r2SCAN calculations in GPAW gave the minimum direct gap and ionisation energy listed here for 15 films that contain potassium.

| crystal | crystal structure | film | minimum direct gap (eV) | ionisation energy (eV) |
|---|---|---|---|---|
| K2PtC2(11-20) | P-3m1 | 5.1 Å | 1.1 | 1.261 |
| K4HgP2(11-20) | R-3m | 8.4 Å | 0.6 | 2.806 |
| KSnAs(10-10) | P6_3mc | 7.1 Å | 0.7 | 3.216 |
| KHgSe(001) | C2/m | 14.5 Å | 1.3 | 3.422 |
| KH2N(100) | P4_2/ncm | 7.4 Å | 2.6 | 3.424 |
| KYS2(11-20) | R-3m | 6.1 Å | 2.2 | 4.463 |
| RbKS3(100) | Cmc2_1 | 7.4 Å | 2.0 | 4.703 |
| KSbS2(001) | C2/c | 14.6 Å | 1.6 | 4.881 |
| Rb2KCl3(110) | – | 8 Å, Rb at the surface | 5.0 | 5.585 |
| KCl(110) | rock salt | 6.6 Å | 4.9 | 5.927 |
| CsK2I3(001) | – | 12 Å, K at the surface | 4.3 | 5.929 |
| KIO3(11-20) | R3m | 12.3 Å | 3.4 | 6.205 |
| K2PtBr6(111) | Fm-3m | 6.1 Å | 1.9 | 6.575 |
| K5Br2Cl3(100) | C2/m | 13.3 Å | 4.5 | 6.583 |
| K2SiF6(110) | Fm-3m | 8.6 Å | 7.9 | 8.732 |

The minimum direct gap ranges from 0.6 eV for K4HgP2(11-20) to 7.9 eV for K2SiF6(110). Crystals with a larger minimum direct gap mostly have a higher ionisation energy as well. One exception is Rb2KCl3(110) compared with K2PtBr6(111): a larger minimum direct gap (5.0 eV against 1.9 eV), but a lower ionisation energy (5.585 eV against 6.575 eV). KH2N(100) and KSbS2(001) are another exception: KH2N(100) has the larger minimum direct gap (2.6 eV against 1.6 eV), but its ionisation energy is lower (3.424 eV against 4.881 eV). Of the crystals, 3 contain chlorine. Their mean minimum direct gap is 4.8 eV, against 2.5 eV for the others.